Computed distance to the site's neighbours and change in volume per atom of chlorine-doped crystals

The table below lists distance to the site's neighbours and change in volume per atom for 15 chlorine-doped crystals, all calculated with PET-OMAD-S in UPET.

```
crystal,crystal structure,defect,mean distance to neighbours (Å),change in volume (%)
CsMo3Se3,P6_3/m,"Cl-doped, cell of 28 atoms",2.6003,0.0
Zn2SeS,P-4m2,"Cl-doped, cell of 32 atoms",2.5775,1.5
In2Se3,P6_1,"Cl-doped, cell of 30 atoms",2.8137,-1.0
WMoN2,P6_3/mmc,"Cl-doped, cell of 32 atoms",2.3489,3.1
ZrMoN2,P-6m2,"Cl-doped, cell of 36 atoms",2.4958,3.9
HfWO5,Pm,"Cl-doped, cell of 28 atoms",2.5428,3.3
Sn3TeSe2,P-3m1,"Cl-doped, cell of 24 atoms",3.1244,-0.4
PbS,rock salt,"Cl-doped, cell of 32 atoms",3.0808,0.7
HfSnS4,P2_1,"Cl-doped, cell of 24 atoms",2.6875,0.4
Pb2TeSe,R-3m,"Cl-doped, cell of 28 atoms",3.1889,0.4
PdTe2,Pa-3,"Cl-doped, cell of 24 atoms",2.8510,-1.0
WMo3N4,P-6m2,"Cl-doped, cell of 32 atoms",2.3223,2.9
Zn2TeSe,P-4m2,"Cl-doped, cell of 32 atoms",2.6562,0.8
Ta2Se8I,I422,"Cl-doped, cell of 44 atoms",3.0634,-1.5
Pb4SeS3,Pm-3m,"Cl-doped, cell of 32 atoms",3.0462,0.1
```

Sorting by change in volume per atom mostly sorts by distance to the site's neighbours in reverse: crystals with a larger change in volume per atom generally show a smaller distance to the site's neighbours. Cl-doped Pb2TeSe and Cl-doped In2Se3 are a case where it does not hold. Cl-doped Pb2TeSe has 0.4 % for change in volume per atom and Cl-doped In2Se3 has -1.0 %, yet the distance to the site's neighbours of Cl-doped Pb2TeSe is larger, at 3.1889 Å against 2.8137 Å.